# Band gap on the k-point mesh and net spin moment per atom for a set of crystals of space group P4_2nm that contain oxygen

We calculated the band gap on the k-point mesh and net spin moment per atom of 13 crystals of space group P4_2nm that contain oxygen with r2SCAN. The calculations used VASP 6.6.1. The table gives the results. Before these calculations, all structures had been relaxed with PBE+U. A gap below 0.1 eV counts as zero. The column for mean atomic mass is derived from the formula rather than calculated. The results do not establish that all these crystals can be prepared. A number of them are known only in theory.

| crystal | gap on the k-point mesh (eV) | mean atomic mass (u) | net moment per atom (μB) |
|---|---|---|---|
| VFeReO6 | 0.0 | 43 | 0.000 |
| TaV2O6 | 0.0 | 42 | 0.333 |
| NbVInO6 | 0.6 | 39 | 0.111 |
| VCoTeO6 | 0.4 | 37 | 0.445 |
| MnCoSbO6 | 0.6 | 37 | 0.778 |
| CrCoSbO6 | 0.0 | 37 | 0.222 |
| MnFeSbO6 | 1.1 | 37 | 0.889 |
| VFeSbO6 | 0.7 | 36 | 0.444 |
| VFeSnO6 | 0.8 | 36 | 0.000 |
| TiFeSbO6 | 1.5 | 36 | 0.000 |
| V2SbO6 | 0.0 | 36 | 0.334 |
| Na2Zn2Ni4O7 | 1.1 | 35 | 0.000 |
| VFeRuO6 | 0.0 | 34 | 0.877 |

No clear trend connects the band gap on the k-point mesh with the net spin moment per atom in this set.